Listed below are 11 crystals that contain strontium with their volume per atom and formation energy, as computed with PBE in CP2K 2026.2. The mean atomic mass given in the table derives from the formula alone.

```
crystal             volume per atom (Å³)  mean atomic mass (u)  formation energy (eV/atom)
Sr2ZrTiO6 (P4/mmm)                13.561                 41.03                      −3.185
Sr2ZrNbO6 (C2/m)                  13.955                 45.54                      −3.035
Sr2TiSi2O8 (P4bm)                 14.218                 31.33                      −2.989
KSrNbWO6 (F-43m)                  12.946                 49.95                      −2.528
Sr2TiZnO6 (P4/mmm)                12.611                 38.45                      −2.293
SrZrAs2 (R-3m)                    25.351                 82.17                      −1.169
SrTiTe3 (P6_3/mmc)                31.583                103.66                      −0.960
SrScGeH (P-6m2)                   21.458                 51.55                      −0.562
Sr4Sn3 (I-43d)                    38.195                100.94                      −0.454
SrHfC4 (C2/m)                     13.999                 52.36                      −0.037
K2Ba3SrCa2 (R3m)                  58.581                 82.25                       0.117
```

The volume per atom ranges from 12.611 Å³ for Sr2TiZnO6 to 58.581 Å³ for K2Ba3SrCa2. Crystals with a larger volume per atom generally have a higher mean atomic mass as well. Sr2TiSi2O8 and KSrNbWO6 are one exception. Sr2TiSi2O8 has the larger volume per atom of the two, 14.218 Å³ compared with 12.946 Å³, while its mean atomic mass, 31.33 u, is lower than that of KSrNbWO6, 49.95 u. The 5 crystals in the table that contain oxygen differ in mean volume per atom from the others: 13.458 Å³ compared with 31.528 Å³.